# Ionisation energy, band gap and electron affinity of films that contain indium

Below are ionisation energy, band gap and electron affinity of 7 films that contain indium, calculated with PW91 using SIESTA 5.4.2. Geometries come from an earlier relaxation with PBEsol.

\begin{tabular}{lrrrrr}
\hline
crystal & crystal structure & film & ionisation energy (eV) & band gap (eV) & electron affinity (eV) \\
\hline
AlIn2P3(100) & I-4m2 & 4.1 Å & 5.360 & 1.8 & 3.5 \\
Al2GaIn2As5(010) & Cm & 8.3 Å & 5.099 & 1.2 & 3.9 \\
Ga2In2As3P(010) & Cm & 8.2 Å & 5.012 & 1.2 & 3.8 \\
GaIn2SbAs2(11-20) & P3m1 & 4.3 Å & 4.992 & 1.5 & 3.5 \\
InAs(110) & zinc blende & 8.6 Å & 4.896 & 1.0 & 3.9 \\
GaInN2(010) & Pmc2\_1 & 11.7 Å & 5.004 & 0.6 & 4.4 \\
AlInSe3(11-20) & R3c & 6.6 Å & 5.614 & 0.7 & 4.9 \\
\hline
\end{tabular}

The band gap and the electron affinity tend to move in opposite directions: larger band gap, smaller electron affinity. Compare AlInSe3(11-20) and GaInN2(010): the band gap of AlInSe3(11-20) is larger (0.7 eV against 0.6 eV), while its electron affinity is larger (4.9 eV against 4.4 eV). Mean electron affinity: 3.8 eV for the 4 crystals that contain arsenic, 4.3 eV for the others.